Crystals that contain niobium: computed Debye temperature and minimum optical phonon frequency

I calculated the Debye temperature and minimum optical phonon frequency of 10 crystals that contain niobium with PBE in VASP 6.6.1. The results are in the table.

```
crystal    structure  elastic Debye temperature (K)  min. optical phonon at Γ (cm⁻¹)
Nb3Au          Pm-3n                         315.41                            77.91
Nb2Mn          P-3m1                         368.12                           194.70
TaNbTeC         Imm2                         381.12                            60.83
NbMo            Imma                         385.15                           180.84
Y2ScNbO7          Cm                         390.71                            89.95
NbRu3     Cu3Au type                         462.38                           134.17
TaNbP2         P-6m2                         487.17                           182.55
K2NbBiO6       Fm-3m                         551.76                            76.18
Ta2NbN3        P-62c                         566.52                           147.39
HfNbN2         P-6m2                         567.89                           131.46
```

Sorting by minimum optical phonon frequency does not sort the Debye temperature in any recognizable way. HfNbN2 has the highest Debye temperature in the table (567.89 K). The lowest Debye temperature belongs to Nb3Au (315.41 K). Some of these crystals exist only on paper, and calculations like these do not tell whether all of them can be made.